Calculations with SevenNet-0 in SevenNet 0.13.0 provided the surface energy and mean nearest-neighbour distance of the 15 films that contain cobalt listed here.

```
crystal        crystal structure    film  surface energy (J/m²)  mean nearest-neighbour distance (Å)
Co3W(111)             Cu3Au type   6.2 Å                  2.814                                2.487
CoCu3(111)            Cu3Au type   6.1 Å                  1.463                                2.535
CoCu(10-10)            NiAs type   6.4 Å                  1.645                                2.433
CoNi(10-10)                 R-3m   3.5 Å                  2.187                                2.378
TiAlCoCu(110)               P4mm   4.0 Å                  1.557                                2.403
Co2B(101)                 I4/mcm   8.1 Å                  2.285                                2.069
Fe2Co(100)                  Fmmm   7.0 Å                  2.068                                2.428
Co2NiPd(110)                Pmmm   4.2 Å                  1.539                                2.396
Al2CoPt(110)              P4/mmm   6.4 Å                  1.507                                2.501
CoCuSiGe(010)             Pmn2_1  11.3 Å                  1.184                                2.351
CoNiSi2(010)              Pmc2_1  17.3 Å                  2.731                                2.285
Sc3CoC4(100)                Immm   3.4 Å                  1.526                                1.793
Al2CoCu(010)              Pmc2_1   5.1 Å                  1.639                                2.377
CoMoSi(110)         half-Heusler   5.9 Å                  1.576                                2.315
Fe2CoNi(010)                  Cm   5.0 Å                  2.409                                2.387
```

The mean nearest-neighbour distance ranges from 1.793 Å for Sc3CoC4(100) to 2.535 Å for CoCu3(111). In this table, the surface energy and the mean nearest-neighbour distance show no clear relation. A similar surface energy does not imply a similar mean nearest-neighbour distance: Al2CoPt(110) and Sc3CoC4(100) have 1.507 J/m² and 1.526 J/m² in the first, but 2.501 Å and 1.793 Å in the second.